**Minimum direct gaps across crystals that contain cadmium**

For 9 crystals that contain cadmium, minimum direct gaps were calculated with PW91 in VASP and are tabulated below. The underlying crystal structures were obtained by relaxation with PBEsol. The column of mean atomic mass follows directly from each formula.

| crystal | mean atomic mass (u) | minimum direct gap (eV) |
|---|---|---|
| Ti2ZnCdO6 (R3) | 37.0 | 3.14 |
| Zn5CdTe5Se (P3m1) | 96.4 | 0.48 |
| CdSO4 (Pmn2_1) | 34.7 | 3.64 |
| CdPtH6 (R-3) | 39.2 | 2.45 |
| Zn6Cd2SeS7 (P3m1) | 57.5 | 1.40 |
| ZnCd7S8 (P3m1) | 69.3 | 1.25 |
| Mg2Cd3Te5 (Imm2) | 102.4 | 1.41 |
| CdPtCl6 (R-3) | 65.0 | 1.48 |
| CdPtF6 (R-3) | 52.7 | 2.29 |

Where the mean atomic mass is higher, the minimum direct gap is usually smaller. An exception is Mg2Cd3Te5: its mean atomic mass is higher than that of ZnCd7S8 (102.4 u against 69.3 u), yet its minimum direct gap is larger (1.41 eV against 1.25 eV). The minimum direct gap ranges from 0.48 eV for Zn5CdTe5Se to 3.64 eV for CdSO4.